All entries are calculated values: the maximum atomic spin moment and maximum gap near the Fermi level of 12 oxygen vacancies, computed with r2SCAN using the unnamed code. The calculations were performed on structures relaxed beforehand with PBE.

| crystal | crystal structure | defect | max. spin moment of an atom (μB) | max. gap near the Fermi level (eV) |
|---|---|---|---|---|
| BaTiO3 | P4mm | O vacancy (2-fold site), cell of 39 atoms | 0.16 | 2.2 |
| ZrTi3O8 | C222 | O vacancy (site 3 of 3), cell of 35 atoms | 0.22 | 3.0 |
| Ti3GeO8 | P2/m | O vacancy (site 4 of 4), cell of 47 atoms | 0.25 | 2.1 |
| V2ZnO6 | C2 | O vacancy (site 3 of 3), cell of 35 atoms | 0.66 | 1.4 |
| BiVO4 | Pbcn | O vacancy (2-fold site), cell of 47 atoms | 0.71 | 1.9 |
| KBa3Ru2O9 | P6_3/mmc | O vacancy (6-fold site), cell of 29 atoms | 1.27 | 0.2 |
| SrMn2O4 | I4_1/a | O vacancy (site 2 of 2), cell of 27 atoms | 3.48 | 1.0 |
| FeAgMo2O8 | P2 | O vacancy (site 1 of 4), cell of 23 atoms | 3.55 | 0.7 |
| FeAgC2O6 | R-3 | O vacancy, cell of 29 atoms | 3.58 | 1.1 |
| MnAlO3 | P-1 | O vacancy (site 3 of 3), cell of 29 atoms | 3.65 | 0.8 |
| MnZnO2 | P1 | O vacancy (site 3 of 4), cell of 31 atoms | 3.94 | 1.3 |
| MnO | R-3m | O vacancy, +4.5% biaxial strain in the (0001) plane, cell of 31 atoms | 4.22 | 1.0 |

A larger maximum atomic spin moment is, for most entries, accompanied by a smaller maximum gap near the Fermi level. One exception concerns the O vacancy in MnZnO2 and the O vacancy in KBa3Ru2O9. The maximum atomic spin moment is larger for the O vacancy in MnZnO2 (3.94 μB) than for the O vacancy in KBa3Ru2O9 (1.27 μB), whereas the maximum gap near the Fermi level is larger for the O vacancy in MnZnO2 (1.3 eV) than for the O vacancy in KBa3Ru2O9 (0.2 eV). Among the entries, 3 crystals contain titanium. Their mean maximum gap near the Fermi level is 2.4 eV, against 1.0 eV for the rest of the table. The largest maximum gap near the Fermi level in the table belongs to the O vacancy in ZrTi3O8 (3.0 eV), the smallest maximum gap near the Fermi level to the O vacancy in KBa3Ru2O9 (0.2 eV).